Below you will find formation energy and band gap of 10 crystals that contain bromine. The numbers come from AM05 calculations run in VASP 6.6.1. Keep in mind that AM05 tends to give band gaps below the measured values.

```
crystal	formation energy (eV/atom)	band gap (eV)
NaBr (rock salt)	-1.5862	4.1
NaBr (P6_3/mmc)	-1.5599	4.1
NaBr (NiAs type)	-1.5319	3.6
KBaI2Br (P4/mmm)	-1.7321	3.4
NaBr (CsCl type)	-1.4452	3.0
Cs4Sn4Br5Cl7 (Pm)	-1.3293	2.6
CsSnBr3 (Pnma)	-1.2530	2.3
SrPbPBr (Pmm2)	-0.7580	0.2
CaPbPBr (Pmm2)	-0.7500	0.0
KCdI2Br (P4/mmm)	-1.0041	0.0
```

Sorting by band gap mostly sorts by formation energy in reverse: crystals with a larger band gap generally show a lower formation energy. NaBr (P6_3/mmc) goes against this: its band gap is larger than that of KBaI2Br (4.1 eV against 3.4 eV), yet its formation energy is higher (-1.5599 eV/atom against -1.7321 eV/atom). If we split the table, the 4 crystals that contain sodium come to -1.5308 eV/atom on average for formation energy, and the remaining ones to -1.1378 eV/atom.